For 17 films that contain carbon, the mean nearest-neighbour distance and surface energy were calculated with MACE-MPA-0 using MACE, and the results are collected in the table below.

```
crystal	crystal structure	film	mean nearest-neighbour distance (Å)	surface energy (J/m²)
Si3Ge3PbC(010)	Cm	7.7 Å	2.1865	0.64
SiGePbC(11-20)	P3m1	3.8 Å	2.0518	0.67
Si5Ge4C(100)	Imm2	3.7 Å	2.1546	0.73
SiSnC2(11-20)	P6_3mc	8.4 Å	1.9245	1.22
Zr6CN5(010)	Cmmm	13.7 Å	2.2617	1.45
SiC(100)	Pmma	7.5 Å	1.7711	1.57
Hf2TiC2O(110)	I4/mmm	6.8 Å	2.1608	1.76
TaSiC2(11-20)	R3m	4.8 Å	1.8901	1.77
Ti2CO(10-10)	R-3m	3.5 Å	1.9932	2.30
VSi3C4(11-20)	P3m1	7.8 Å	1.8525	2.32
Nb2AlC(10-10)	P6_3/mmc	8.1 Å	2.2906	2.53
LiBC(11-20)	P6_3/mmc	8.2 Å	1.7600	2.73
ZrWC2(11-20)	P-6m2	7.7 Å	2.1385	2.89
CrC(11-20)	WC type	5.3 Å	1.9508	2.97
WSiC2(010)	Pmn2_1	6.6 Å	1.8757	3.02
TiTaC2(11-20)	R-3m	7.7 Å	2.1115	3.10
TiC(110)	rock salt	4.6 Å	2.0806	3.56
```

The mean nearest-neighbour distance does not appear to follow the surface energy in any consistent way across this set of crystals. Among these crystals, the surface energy is highest for TiC(110) (3.56 J/m²) and lowest for Si3Ge3PbC(010) (0.64 J/m²).